**The electronic permittivity, volume per atom and band gap of crystals of three elements**

For 6 crystals of three elements I calculated the electronic permittivity, volume per atom and band gap with PBEsol, using Quantum ESPRESSO, and the following table sets out the results.

<table>
<tr><th>crystal</th><th>electronic relative permittivity</th><th>volume per atom (Å³)</th><th>band gap (eV)</th></tr>
<tr><td>ZnCd2S3 (Cmc2_1)</td><td>6.25</td><td>22.7</td><td>1.3</td></tr>
<tr><td>RbAg3Cl4 (Pm-3m)</td><td>4.56</td><td>23.4</td><td>1.0</td></tr>
<tr><td>NaLi3I4 (Pm-3m)</td><td>4.05</td><td>27.7</td><td>4.0</td></tr>
<tr><td>LiNO2 (Imm2)</td><td>2.79</td><td>10.1</td><td>2.0</td></tr>
<tr><td>K2ICl (P4/mmm)</td><td>2.64</td><td>37.2</td><td>4.2</td></tr>
<tr><td>NaBiF6 (Fm-3m)</td><td>1.90</td><td>20.2</td><td>2.8</td></tr>
</table>

If I compare two crystals from the table, the one with the higher electronic permittivity more often than not has the smaller band gap. Not every pair fits. For ZnCd2S3 and RbAg3Cl4 the electronic permittivity is 6.25 and 4.56, the band gap 1.3 eV and 1.0 eV, so ZnCd2S3 has the larger band gap in spite of its higher electronic permittivity. The band gap ranges from 1.0 eV for RbAg3Cl4 up to 4.2 eV for K2ICl.